This page collects calculated minimum direct gap, ionisation energy and electron affinity for 10 films with (111) faces. The calculations used HSE06 in VASP 6.6.1. We did not relax the structures again here. They had already been relaxed with PBE.

| crystal | crystal structure | film | minimum direct gap (eV) | ionisation energy (eV) | electron affinity (eV) |
|---|---|---|---|---|---|
| BaF2(111) | fluorite | 14.5 Å | 7.783 | 8.74 | 1.0 |
| PbF2(111) | fluorite | 13.8 Å | 5.762 | 7.63 | 2.0 |
| Sr3H4Br2(111) | – | 10 Å, Br at the surface | 4.434 | 7.32 | 4.3 |
| Rb2SnBr6(111) | Fm-3m | 6.4 Å | 2.775 | 7.30 | 4.5 |
| Cs2TeCl6(111) | Fm-3m | 18.7 Å | 3.702 | 6.74 | 3.1 |
| Sr3H2F4(111) | – | 10 Å, H at the surface | 5.916 | 6.40 | 1.0 |
| Ag2O(111) | Pn-3m | 8.3 Å | 1.482 | 5.83 | 4.4 |
| Cu2O(111) | Pn-3m | 10.0 Å | 1.850 | 5.73 | 3.9 |
| Si(111) | diamond | 19.0 Å, H-capped | 2.329 | 5.10 | 3.6 |
| Ge(111) | diamond | 13.3 Å, H-capped | 0.912 | 4.79 | 3.9 |

Crystals with a higher ionisation energy mostly have a larger minimum direct gap as well. Sr3H4Br2(111) breaks the pattern when set beside Sr3H2F4(111). Its ionisation energy is higher (7.32 eV against 6.40 eV). Its minimum direct gap, however, is smaller (4.434 eV against 5.916 eV).

The comparison of Ag2O(111) with Si(111) gives one more exception. Here Ag2O(111) has the higher ionisation energy of the two, at 5.83 eV compared with 5.10 eV. But Ag2O(111) has a smaller minimum direct gap, at 1.482 eV compared with 2.329 eV for Si(111). Among the entries, 3 contain fluorine. Their minimum direct gap averages 6.487 eV, while the other crystals average 2.498 eV. The minimum direct gap ranges from 0.912 eV for Ge(111) to 7.783 eV for BaF2(111).